### Calculated elastic constant C11, maximum zone-centre phonon frequency without LO shift and volume per atom of crystals of four elements

Each row holds one of 9 crystals of four elements. The columns give the elastic constant C11, maximum zone-centre phonon frequency without LO shift and volume per atom, calculated with PBEsol in the unnamed code.

| crystal | structure | C11 (GPa) | max. phonon at Γ, no LO shift (cm⁻¹) | volume per atom (Å³) |
|---|---|---|---|---|
| Hf2TaNbC4 | P4/mmm | 565 | 662.72 | 11.54 |
| K2TiSb2S6 | P-3 | 80 | 310.39 | 25.17 |
| MgZr2P3Cl | P4/mmm | 164 | 352.06 | 20.01 |
| CsTi2PC | P4mm | 119 | 586.80 | 23.76 |
| B5SbAs3P | R3m | 305 | 760.77 | 13.98 |
| Li4CuAuSb2 | R3m | 116 | 381.78 | 16.23 |
| MnCdC2O6 | R-3 | 200 | 1390.34 | 10.70 |
| ZnCdCu2O4 | P4/mmm | 217 | 564.01 | 10.36 |
| AlCuIrRu | P4mm | 347 | 337.16 | 12.98 |

As a rule, a higher elastic constant C11 comes with a smaller volume per atom. The trend is clear but not strict. Against the trend, the volume per atom of Hf2TaNbC4 is larger than that of ZnCdCu2O4, at 11.54 Å³ against 10.36 Å³. This holds although the elastic constant C11 of Hf2TaNbC4 is higher, at 565 GPa against 217 GPa. Hf2TaNbC4 has the highest elastic constant C11, with 565 GPa. K2TiSb2S6 has the lowest, with 80 GPa.